Log entry, crystals of space group P4/mmm: volume per atom, minimum direct gap and formation energy

Below are calculated volume per atom, minimum direct gap and formation energy for 9 crystals of space group P4/mmm. The method throughout is PBEsol, and the code is VASP. Unlike the other columns, the mean atomic mass is simply worked out from the formula.

```
crystal	volume per atom (Å³)	minimum direct gap (eV)	formation energy (eV/atom)	mean atomic mass (u)
Lu2YBiO6	14.312	0.44	-2.5419	74.4
CsNaPb2I6	48.613	1.22	-0.9946	133.2
CsLaSi2O6	10.728	1.54	-2.5202	42.4
Ce3HfO8	12.435	1.95	-3.5295	60.6
Mg2SeS	18.807	2.21	-1.3564	39.9
K3Ta2NbO9	12.693	2.21	-2.7215	47.7
Cs2CdPbCl6	32.031	2.32	-1.5220	79.8
SrCaZrSnO6	13.602	2.39	-2.7769	43.4
KN3	17.073	3.54	-0.2293	20.3
```

Crystals with a larger volume per atom tend to have a higher formation energy as well, though this is a tendency and not a strict rule. For SrCaZrSnO6 and CsLaSi2O6 the rule breaks down. The volume per atom is 13.602 Å³ for SrCaZrSnO6 and 10.728 Å³ for CsLaSi2O6, while the formation energy is -2.7769 eV/atom for SrCaZrSnO6 and -2.5202 eV/atom for CsLaSi2O6, so the formation energy of SrCaZrSnO6 is lower. We see the same kind of break with Cs2CdPbCl6 and KN3 too. For volume per atom, Cs2CdPbCl6 has 32.031 Å³ and KN3 has 17.073 Å³, so the volume per atom of Cs2CdPbCl6 is larger. For formation energy, however, Cs2CdPbCl6 has -1.5220 eV/atom and KN3 has -0.2293 eV/atom, which means the formation energy of Cs2CdPbCl6 is lower. Of all the entries, CsNaPb2I6 has the largest volume per atom, at 48.613 Å³, and CsLaSi2O6 has the smallest, at 10.728 Å³. If we take only the 5 crystals that contain oxygen, the volume per atom averages 12.754 Å³. Over the remaining crystals it averages 29.131 Å³.